## Results for point defects in crystals that contain boron: maximum atomic spin moment and gap between filled and empty levels

The following table holds calculated maximum atomic spin moment and gap between filled and empty levels for 14 point defects in crystals that contain boron. The calculations used mBJ and were run in VASP. Relaxation of the crystal structures had been done with r2SCAN before the present calculations.

| crystal | crystal structure | defect | max. spin moment of an atom (μB) | gap between filled and empty levels (eV) |
|---|---|---|---|---|
| AlBAs2 | I2_12_12_1 | As vacancy (site 3 of 3), cell of 31 atoms | 0.2 | 0.00 |
| In2B3N5 | Imm2 | 10% C | 0.2 | 0.00 |
| RbMgBO3 | P6_3/mmc | Mg vacancy, cell of 35 atoms | 0.2 | 0.02 |
| B6P5N | Cm | Hg-doped, cell of 48 atoms | 0.2 | 0.13 |
| Al2GaB3N6 | P31m | B vacancy, cell of 35 atoms | 0.5 | 0.45 |
| B6O | R-3m | 25% N | 0.4 | 0.51 |
| Al2B3N5 | R3m | Pb-doped, cell of 40 atoms | 0.3 | 0.84 |
| Ga2B3N5 | Cm | Ga vacancy (site 2 of 2), cell of 29 atoms | 0.6 | 1.12 |
| InBO3 | R-3c | B vacancy, cell of 39 atoms | 0.9 | 1.27 |
| BPO4 | I-4 | Si-doped, cell of 30 atoms | 0.3 | 1.43 |
| B6PN5 | R3 | B-on-P antisite, cell of 48 atoms | 0.6 | 1.75 |
| RhBO3 | R-3c | Ru-doped, cell of 40 atoms | 0.8 | 1.81 |
| BN | zinc blende | F interstitial, cell of 55 atoms | 0.6 | 2.63 |
| AlBO3 | R-3c | 4.17% P | 0.5 | 3.16 |

A larger gap between filled and empty levels is, for the most part, accompanied by a larger maximum atomic spin moment. AlBO3 with 4.17% P and the B vacancy in InBO3 depart from this pattern. The gap between filled and empty levels is larger for AlBO3 with 4.17% P (3.16 eV) than for the B vacancy in InBO3 (1.27 eV), yet the maximum atomic spin moment of AlBO3 with 4.17% P, at 0.5 μB, is smaller than the 0.9 μB found for the B vacancy in InBO3.